Calculations with PBE+U in VASP were carried out for 8 crystals that contain titanium, and the resulting minimum direct gaps are tabulated below. Structures relaxed beforehand with r2SCAN were used. Values of the mean atomic mass derive from the formula rather than from the calculations. Some of these crystals are hypothetical, and calculations of this kind do not show whether all of them can be made.

```
crystal     structure  mean atomic mass (u)  minimum direct gap (eV)
TiPbSO2        P4/mmm                 63.83                      0.6
BaSrZrTiO6       Pmm2                 46.00                      3.2
BaTi2PbO6      P4/mmm                 53.63                      2.5
Ba2SrTi3O9       Pmm2                 43.32                      2.8
SrCaTi2O6      P4/mmm                 31.94                      2.8
TiPbSeO2       P4/mmm                 73.21                      0.3
Ti3SnPb2O9      P-3m1                 54.71                      1.8
SrTiAl2O6       I-42m                 28.54                      2.0
```

BaSrZrTiO6 has the largest minimum direct gap of the table, 3.2 eV, and TiPbSeO2 the smallest, 0.3 eV. Crystals with a higher mean atomic mass tend to have a smaller minimum direct gap. BaSrZrTiO6 does not follow this tendency. Compared with SrTiAl2O6, it has the higher mean atomic mass (46.00 u against 28.54 u), but the larger minimum direct gap (3.2 eV against 2.0 eV). The mean minimum direct gap is 1.3 eV for the 4 crystals that contain lead and 2.7 eV for all others in the table.